This table lists the defect formation energy and maximum gap near the Fermi level of 13 point defects in crystals that contain gallium. We calculate all values with PBE+D3(BJ) in VASP.

```json
[
  {"crystal": "GaSe", "crystal structure": "R3m", "defect": "Ga-on-Se antisite (site 1 of 2), cell of 52 atoms", "defect formation energy (eV)": 4.16, "max. gap near the Fermi level (eV)": 0.97},
  {"crystal": "Ga2In2TeSe3", "crystal structure": "P3m1", "defect": "In vacancy (next to 1 Ga and 3 Te), cell of 31 atoms", "defect formation energy (eV)": 1.03, "max. gap near the Fermi level (eV)": 0.28},
  {"crystal": "GaTeCl", "crystal structure": "Pnnm", "defect": "Te interstitial, cell of 25 atoms", "defect formation energy (eV)": 1.71, "max. gap near the Fermi level (eV)": 1.37},
  {"crystal": "Ga3InS4", "crystal structure": "P3m1", "defect": "O interstitial, cell of 33 atoms", "defect formation energy (eV)": -2.25, "max. gap near the Fermi level (eV)": 1.33},
  {"crystal": "Ga4Te2SeS", "crystal structure": "P3m1", "defect": "H interstitial, cell of 33 atoms", "defect formation energy (eV)": 1.19, "max. gap near the Fermi level (eV)": 0.44},
  {"crystal": "Ga4SeS3", "crystal structure": "P3m1", "defect": "S-on-Se antisite, cell of 32 atoms", "defect formation energy (eV)": -0.40, "max. gap near the Fermi level (eV)": 1.34},
  {"crystal": "Ga3InTeSe3", "crystal structure": "P3m1", "defect": "Ga-on-In antisite, −0.75% biaxial strain in the (0001) plane, cell of 32 atoms", "defect formation energy (eV)": -0.23, "max. gap near the Fermi level (eV)": 0.50},
  {"crystal": "Ga2SeS", "crystal structure": "P3m1", "defect": "Se vacancy (site 1 of 2), cell of 31 atoms", "defect formation energy (eV)": 2.68, "max. gap near the Fermi level (eV)": 0.37},
  {"crystal": "GaTe", "crystal structure": "C2/m", "defect": "Te vacancy (site 3 of 3), cell of 35 atoms", "defect formation energy (eV)": 1.75, "max. gap near the Fermi level (eV)": 0.55},
  {"crystal": "Ga4Te3S", "crystal structure": "P3m1", "defect": "S-on-Te antisite (site 2 of 3), cell of 32 atoms", "defect formation energy (eV)": -0.72, "max. gap near the Fermi level (eV)": 0.32},
  {"crystal": "Ga4TeSe3", "crystal structure": "P3m1", "defect": "Se-on-Te antisite, cell of 32 atoms", "defect formation energy (eV)": -0.67, "max. gap near the Fermi level (eV)": 0.46},
  {"crystal": "GaSBr", "crystal structure": "Pmmn", "defect": "Br interstitial, cell of 25 atoms", "defect formation energy (eV)": 2.00, "max. gap near the Fermi level (eV)": 1.29},
  {"crystal": "Ga3InSe2S2", "crystal structure": "P3m1", "defect": "In-on-Ga antisite (next to 1 In and 3 S), cell of 32 atoms", "defect formation energy (eV)": 0.14, "max. gap near the Fermi level (eV)": 0.86}
]
```

The In vacancy in Ga2In2TeSe3 shows the smallest maximum gap near the Fermi level (0.28 eV), while the Te interstitial in GaTeCl shows the largest (1.37 eV). In these data, the maximum gap near the Fermi level does not follow the defect formation energy in any clear way. Averaged over the 7 crystals that contain tellurium, the maximum gap near the Fermi level comes to 0.56 eV. The other crystals give a mean of 1.03 eV.

Each defect energy describes a neutral defect whose atoms come from or go to the pure elements.